The values of volume per atom, elastic constant C44 and longitudinal speed of sound in the table come from PET-OMat-S+D3(BJ) calculations in UPET 0.3.1 on 12 crystals that contain scandium.

| crystal | structure | volume per atom (Å³) | C44 (GPa) | longitudinal speed of sound (km/s) |
|---|---|---|---|---|
| Cs2NaScCl6 | Fm-3m | 28.830 | 12.34 | 3.623 |
| YScN2 | I4_1/amd | 12.854 | 132.46 | 8.248 |
| YScIn2N4 | P4mm | 12.827 | 116.64 | 6.757 |
| Sc2AlN3 | R3 | 12.257 | 127.27 | 8.073 |
| YScGaN3 | P3m1 | 11.681 | 74.00 | 6.982 |
| YSc2AlN4 | P4/mmm | 11.539 | 143.16 | 8.960 |
| Sc4InN5 | I4/m | 11.518 | 146.62 | 8.562 |
| Sc2GaIn2N5 | R3m | 11.483 | 88.10 | 6.930 |
| ScAlIn2N4 | R3m | 11.213 | 106.06 | 7.248 |
| Sc2AlInN4 | P4/mmm | 11.019 | 137.34 | 8.281 |
| ScAl2InN4 | P4/mmm | 10.351 | 171.07 | 8.651 |
| ScAlGaN3 | P3m1 | 9.666 | 119.62 | 8.896 |

Where the longitudinal speed of sound is higher, the elastic constant C44 is usually higher too. ScAlGaN3 and Sc2AlInN4 run against this tendency: ScAlGaN3 has the higher longitudinal speed of sound of the two (8.896 km/s against 8.281 km/s), yet its elastic constant C44, 119.62 GPa, is lower than that of Sc2AlInN4, 137.34 GPa.